## Table of effective electron mass and band gap for crystals that contain selenium

Using GPAW with local orbitals with PBEsol, we computed effective electron mass and band gap for 8 crystals that contain selenium. The values follow. The geometries come from an earlier HSE06 relaxation. The mean atomic mass is taken from the formula rather than computed.

| crystal | electron mass (mₑ) | band gap (eV) | mean atomic mass (u) |
|---|---|---|---|
| MgGe2SeS2 (I4/mmm) | 0.1 | 0.52 | 52.1 |
| LiAsSe2 (R3m) | 0.2 | 0.49 | 60.0 |
| MgSn2SeS2 (I4/mmm) | 0.3 | 0.30 | 67.5 |
| Li2TaNbSe6 (R3) | 0.5 | 0.71 | 76.2 |
| GeSe2 (I-42d) | 0.7 | 1.74 | 76.9 |
| Mg2Cd3Te3Se2 (Cm) | 0.1 | 0.94 | 92.7 |
| Ge4Te3Se (Cm) | 0.2 | 0.37 | 94.0 |
| MgPb2SeS2 (I4/mmm) | 0.2 | 0.90 | 97.0 |

No clear link between the effective electron mass and the band gap appears here. The 4 crystals that contain magnesium have a mean effective electron mass of 0.2 mₑ, the others one of 0.4 mₑ. The effective electron mass is not monotonic down the group (MgGe2SeS2 0.1 mₑ, MgSn2SeS2 0.3 mₑ, MgPb2SeS2 0.2 mₑ). Band gaps from PBEsol tend to fall below measured ones.